**Table of maximum zone-centre phonon frequency without LO shift and lattice parameter a: crystals with the rock-salt structure**

SevenNet calculations with SevenNet-l3i5 gave the maximum zone-centre phonon frequency without LO shift and lattice parameter a of the 8 crystals with the rock-salt structure set out in the table.

| crystal | max. phonon at Γ, no LO shift (cm⁻¹) | a (Å) |
|---|---|---|
| GdN | 203.2 | 4.99 |
| TaB | 556.3 | 4.62 |
| ScC | 448.2 | 4.68 |
| TaSi | 382.5 | 5.14 |
| ScSb | 171.4 | 5.89 |
| YAs | 156.5 | 5.84 |
| ScAs | 229.2 | 5.49 |
| LaAs | 101.7 | 6.19 |

Where the lattice parameter a is larger, the maximum zone-centre phonon frequency without LO shift is mostly lower, though not in every case. It does not hold for TaSi against GdN: lattice parameter a 5.14 Å against 4.99 Å, but maximum zone-centre phonon frequency without LO shift 382.5 cm⁻¹ against 203.2 cm⁻¹, so the maximum zone-centre phonon frequency without LO shift of TaSi is higher.